Computed density and volume per atom across crystals that contain barium

For 16 crystals that contain barium, the density and volume per atom were calculated with PBEsol using VASP, and the table gives the results. Of the quantities shown, the mean atomic mass is the one set by the formula alone.

| crystal | density (g/cm³) | volume per atom (Å³) | mean atomic mass (u) |
|---|---|---|---|
| BaMnO3 (R-3m) | 6.2 | 12.82 | 48 |
| Ba2SrZr3O9 (Cmmm) | 5.9 | 14.52 | 52 |
| Ba2VInO6 (P4/mmm) | 6.6 | 13.42 | 54 |
| Ba2CaSi6 (P-3m1) | 3.8 | 23.27 | 54 |
| Ba2NbSbO6 (Amm2) | 6.6 | 14.83 | 59 |
| Ba2TaGaO6 (P4/mmm) | 7.8 | 13.24 | 62 |
| BaZrPb2S7 (Imma) | 5.2 | 25.34 | 79 |
| BaBiO3 (Fm-3m) | 7.9 | 16.63 | 79 |
| BaSnS2 (R-3m) | 4.7 | 28.14 | 80 |
| BaHfS3 (P3m1) | 5.6 | 24.43 | 82 |
| BaCd2SbP (P3m1) | 6.0 | 28.27 | 103 |
| Ba2HfSnSe6 (P-3m1) | 6.3 | 27.50 | 105 |
| Ba4BiPS (I4mm) | 4.9 | 39.79 | 117 |
| Ba2TiNbTe6 (P-3m1) | 6.4 | 30.79 | 118 |
| BaPbSe2 (P4/mmm) | 6.5 | 31.89 | 126 |
| Ba2Hf2Bi3Br3 (P-6m2) | 7.9 | 31.67 | 150 |

No clear link between the volume per atom and the density appears in these data. Density is the mean atomic mass divided by the volume per atom. With mass in u and volume in Å³, multiplying by 1.6605 gives g/cm³.